**Survey of band gaps across crystals of space group I-4 that contain arsenic**

We consider 7 crystals of space group I-4 that contain arsenic. Their band gaps were computed in GPAW at the HSE06@PBE level and are listed below. A prior relaxation with r2SCAN provided the crystal structures. The mean atomic mass depends only on the formula. It is therefore not an outcome of the calculations.

```json
[
  {"crystal": "MgZnSi2As4", "mean atomic mass (u)": 56, "band gap (eV)": 1.801},
  {"crystal": "MgCdSi2As4", "mean atomic mass (u)": 62, "band gap (eV)": 1.831},
  {"crystal": "AlGa4As5", "mean atomic mass (u)": 68, "band gap (eV)": 1.531},
  {"crystal": "Ga4InAs5", "mean atomic mass (u)": 77, "band gap (eV)": 0.961},
  {"crystal": "AlAsO4", "mean atomic mass (u)": 28, "band gap (eV)": 6.553},
  {"crystal": "Al5AsP4", "mean atomic mass (u)": 33, "band gap (eV)": 2.251},
  {"crystal": "Mg2SiGeAs4", "mean atomic mass (u)": 56, "band gap (eV)": 1.787}
]
```

The mean atomic mass and the band gap tend to move in opposite directions. Where the mean atomic mass is higher, the band gap is mostly smaller. MgCdSi2As4 is an exception. Its mean atomic mass is higher than that of Mg2SiGeAs4 (62 u against 56 u). Yet its band gap, 1.831 eV, is larger than that of Mg2SiGeAs4, 1.787 eV. Consider the 3 crystals that contain aluminium. Their mean band gap is 3.445 eV. The remaining crystals average 1.595 eV.